**Calculated density and Poisson's ratio of crystals that contain magnesium**

Calculations with PBEsol, carried out in VASP, provided the density and Poisson's ratio of the 7 crystals that contain magnesium given in the table.

| crystal | density (g/cm³) | Poisson's ratio |
|---|---|---|
| Mg2Pd (antifluorite) | 4.22 | 0.352 |
| CaMg2As2 (P-3m1) | 3.45 | 0.212 |
| MgBeHgS3 (P3m1) | 4.46 | 0.376 |
| Mg2AlPd (F-43m) | 4.61 | 0.354 |
| LiMg (P4/mmm) | 1.30 | 0.236 |
| MgPbS2 (P4/mmm) | 5.52 | 0.258 |
| MgHgO2 (P3m1) | 7.41 | 0.413 |

The densities and Poisson's ratios in the table are broadly correlated: crystals with a higher density mostly show a higher Poisson's ratio. This trend is not followed by MgPbS2 and MgBeHgS3. For MgPbS2, the density is 5.52 g/cm³ and the Poisson's ratio is 0.258, while for MgBeHgS3 they are 4.46 g/cm³ and 0.376. Thus the density of MgPbS2 is higher, but its Poisson's ratio is lower. With 0.413, MgHgO2 has the highest Poisson's ratio of all crystals in the table, whereas the Poisson's ratio of CaMg2As2 is lowest, at 0.212.